Each of the 12 films that contain carbon in the table has been treated with PBE in Quantum ESPRESSO, and the work function, surface energy and mean nearest-neighbour distance given there are the results of these calculations.

```json
[
  {"crystal": "TaSiC2(10-10)", "crystal structure": "P6_3mc", "film": "8.3 Å", "work function (eV)": 4.0, "surface energy (J/m²)": 1.6, "mean nearest-neighbour distance (Å)": 1.9166},
  {"crystal": "Hf2CO(10-10)", "crystal structure": "R-3m", "film": "3.8 Å", "work function (eV)": 3.4, "surface energy (J/m²)": 2.2, "mean nearest-neighbour distance (Å)": 2.1609},
  {"crystal": "Nb2CN(100)", "crystal structure": "C2/m", "film": "20.0 Å", "work function (eV)": 3.5, "surface energy (J/m²)": 1.3, "mean nearest-neighbour distance (Å)": 2.1698},
  {"crystal": "Zr6CN5(100)", "crystal structure": "C2/m", "film": "4.9 Å", "work function (eV)": 2.9, "surface energy (J/m²)": 2.6, "mean nearest-neighbour distance (Å)": 2.2336},
  {"crystal": "NbVCN(11-20)", "crystal structure": "P3m1", "film": "5.8 Å", "work function (eV)": 3.9, "surface energy (J/m²)": 2.5, "mean nearest-neighbour distance (Å)": 1.9976},
  {"crystal": "Ta3CN2(010)", "crystal structure": "Amm2", "film": "18.5 Å", "work function (eV)": 4.4, "surface energy (J/m²)": 3.0, "mean nearest-neighbour distance (Å)": 2.0751},
  {"crystal": "Zr2HfCN2(010)", "crystal structure": "Imm2", "film": "9.2 Å", "work function (eV)": 2.5, "surface energy (J/m²)": 1.4, "mean nearest-neighbour distance (Å)": 2.2087},
  {"crystal": "VC(001)", "crystal structure": "rock salt", "film": "8.3 Å", "work function (eV)": 4.2, "surface energy (J/m²)": 1.2, "mean nearest-neighbour distance (Å)": 1.9939},
  {"crystal": "NbSiC2(11-20)", "crystal structure": "P3m1", "film": "8.0 Å", "work function (eV)": 4.0, "surface energy (J/m²)": 1.7, "mean nearest-neighbour distance (Å)": 1.9144},
  {"crystal": "ZrTaC2(110)", "crystal structure": "P4/mmm", "film": "4.6 Å", "work function (eV)": 3.1, "surface energy (J/m²)": 1.7, "mean nearest-neighbour distance (Å)": 2.2046},
  {"crystal": "RuCS(100)", "crystal structure": "Pmn2_1", "film": "5.7 Å", "work function (eV)": 4.6, "surface energy (J/m²)": 0.8, "mean nearest-neighbour distance (Å)": 1.8486},
  {"crystal": "MoSi2C3(010)", "crystal structure": "Imm2", "film": "19.3 Å", "work function (eV)": 5.2, "surface energy (J/m²)": 1.5, "mean nearest-neighbour distance (Å)": 1.8807}
]
```

Within this set, MoSi2C3(010) shows the largest work function and Zr2HfCN2(010) the smallest. The table shows a general tendency for the mean nearest-neighbour distance to decrease with increasing work function, even if individual crystals depart from it. Counter to this trend, the work function of Ta3CN2(010) (4.4 eV) is larger than that of TaSiC2(10-10) (4.0 eV), and yet the mean nearest-neighbour distance of Ta3CN2(010) (2.0751 Å) is larger than that of TaSiC2(10-10) (1.9166 Å). Splitting the table, one finds a mean work function of 2.8 eV among the 3 crystals that contain zirconium and of 4.1 eV among the others.